**Computed values of maximum atomic spin moment, formation energy and volume per atom for crystals of three elements**

The table lists the maximum atomic spin moment, formation energy and volume per atom of 11 crystals of three elements, as calculated with PBE+U in VASP 6.6.1.

| crystal | structure | max. spin moment of an atom (μB) | formation energy (eV/atom) | volume per atom (Å³) |
|---|---|---|---|---|
| Ca5V5O14 | P1 | 2.06 | −2.88 | 12.90 |
| Cr2GeO5 | Cmc2_1 | 2.98 | −2.09 | 12.58 |
| Mn4Sn4O13 | F-43m | 3.13 | −1.72 | 11.74 |
| Mn3Ni3O8 | R-3m | 4.30 | −1.58 | 10.83 |
| Cs3CoO3 | P2_1/c | 2.90 | −1.47 | 25.67 |
| Eu3Rh4Si16 | I4/mmm | 6.71 | −0.40 | 18.04 |
| Gd2Ga10Ni | I4/mmm | 6.93 | −0.38 | 18.92 |
| Gd2Ga3Ge4 | Cmce | 6.93 | −0.37 | 20.53 |
| Gd5Zn2Ru3 | I2_13 | 6.96 | −0.30 | 22.69 |
| EuCd9Ni2 | P6/mmm | 6.75 | −0.09 | 22.30 |
| EuAg8P4 | I4/m | 6.73 | 0.01 | 19.74 |

Among the crystals listed, Gd5Zn2Ru3 has the largest maximum atomic spin moment, at 6.96 μB, and Ca5V5O14 the smallest, at 2.06 μB. The maximum atomic spin moment is mostly larger where the formation energy is higher. Against this trend, the maximum atomic spin moment of EuAg8P4 (6.73 μB) is smaller than that of Gd2Ga10Ni (6.93 μB), even though the formation energy of EuAg8P4 (0.01 eV/atom) is higher than that of Gd2Ga10Ni (−0.38 eV/atom). When the 5 crystals that contain oxygen are taken separately, their mean maximum atomic spin moment is 3.07 μB, against 6.83 μB for all others.